We calculated the gap between filled and empty levels and defect formation energy of 8 point defects in crystals that contain bromine with PBE, using Quantum ESPRESSO 7.5, and collected the results in this table.

| crystal | crystal structure | defect | gap between filled and empty levels (eV) | defect formation energy (eV) |
|---|---|---|---|---|
| CsBr | I4/mmm | H interstitial, −1.5% biaxial strain in the (001) plane, cell of 33 atoms | 2.4 | 2.243 |
| NaBr | rock salt | Br vacancy, cell of 31 atoms | 0.0 | 0.869 |
| KNaBr2F8 | I422 | Br vacancy, cell of 23 atoms | 0.9 | 3.442 |
| Li3BrCl2 | P3m1 | Cl-on-Br antisite (site 1 of 2), cell of 36 atoms | 5.0 | −0.488 |
| LiCrAsBr | P3m1 | As vacancy, cell of 35 atoms | 0.4 | 1.907 |
| KInBr2 | P-3m1 | In-on-K antisite, cell of 36 atoms | 2.5 | 2.118 |
| NaLiBrCl | R3m | Li vacancy, cell of 27 atoms | 0.0 | 4.101 |
| LiBr | I4/mmm | Li vacancy, +2% biaxial strain in the (001) plane, cell of 31 atoms | 0.0 | 0.750 |

The gap between filled and empty levels doesn't follow the defect formation energy in any obvious pattern across this table. The mean gap between filled and empty levels is 0.3 eV across the 3 crystals that contain sodium, compared with 2.1 eV across the others. All defects here are neutral. Their energies refer to atoms exchanged with the pure elements.